Results for crystals of space group Cmm2: shear modulus and formation energy

Calculations with MACE-MPA-0, carried out in MACE, provided the shear modulus and formation energy of the 17 crystals of space group Cmm2 given in the table.

| crystal | shear modulus (GPa) | formation energy (eV/atom) |
|---|---|---|
| FeCo2Ni2W3 | 100 | 0.05 |
| Mg2BiSb3O12 | 80 | -1.80 |
| Si5GeSn2 | 30 | 0.10 |
| TiTaMo2 | 67 | -0.06 |
| MnFe4Co3 | 77 | 0.02 |
| Mn3Fe5 | 85 | 0.03 |
| TaNbMo2 | 81 | -0.07 |
| NbW2MoC4 | 172 | -0.12 |
| Hf2SiSnO8 | 106 | -2.91 |
| Al2In2Sb3N | 16 | -0.11 |
| Ti2NbMoC4 | 70 | -0.22 |
| Hf2SiGeO8 | 118 | -2.90 |
| Al3InSb2As2 | 26 | -0.25 |
| AlIn3Sb2As2 | 20 | -0.19 |
| Zr2V3W4Mo | 72 | 0.06 |
| Pd5Pt3 | 56 | -0.03 |
| GaIn3As2N2 | 23 | 0.01 |

Of the crystals listed, Si5GeSn2 has the highest formation energy (0.10 eV/atom) and Hf2SiSnO8 the lowest formation energy (-2.91 eV/atom). A systematic dependence of the formation energy on the shear modulus cannot be identified from these data. Mg2BiSb3O12 and TaNbMo2 have nearly the same shear modulus (80 GPa and 81 GPa), but their formation energies differ clearly (-1.80 eV/atom and -0.07 eV/atom). Whether every one of these crystals can be synthesised cannot be determined from such calculations, and some are known only as hypothetical structures.